**The minimum direct gap and formation energy of crystals of space group I-42m**

The following table presents calculated values of the minimum direct gap and formation energy for 13 crystals of space group I-42m. The calculations were performed in VASP with PBE. The mean atomic mass requires no calculation. It is obtained from the formula of each crystal.

| crystal | minimum direct gap (eV) | formation energy (eV/atom) | mean atomic mass (u) |
|---|---|---|---|
| Cu2HgI4 | 0.57 | -0.34 | 119 |
| TiCdCu2Te4 | 0.42 | -0.30 | 100 |
| LaLuSc2O6 | 3.46 | -3.40 | 50 |
| Li3SbTe4 | 0.81 | -0.53 | 82 |
| CaZr2PbO6 | 3.33 | -2.88 | 53 |
| SrHf2PbO6 | 3.44 | -2.99 | 75 |
| Na3BiO4 | 1.55 | -1.30 | 43 |
| BaZrAl2O6 | 3.01 | -2.88 | 38 |
| ScZn2CuSe4 | 1.39 | -0.83 | 69 |
| Li3AsTe4 | 0.68 | -0.47 | 76 |
| ZrAl2PbO6 | 2.91 | -2.56 | 45 |
| Li3PTe4 | 1.03 | -0.48 | 70 |
| AlIn2BN4 | 0.79 | -0.28 | 40 |

The largest minimum direct gap in the table belongs to LaLuSc2O6, at 3.46 eV, while the smallest is that of TiCdCu2Te4, at 0.42 eV. A tendency can be observed for the formation energy to be lower in crystals whose minimum direct gap is larger, though not without exceptions. Compared with Cu2HgI4, AlIn2BN4 has the larger minimum direct gap (0.79 eV against 0.57 eV) and nevertheless the higher formation energy (-0.28 eV/atom against -0.34 eV/atom), contrary to the tendency. The minimum direct gap does not vary monotonically along Li3PTe4 1.03 eV, Li3AsTe4 0.68 eV, Li3SbTe4 0.81 eV, although only one element descends a group in this series.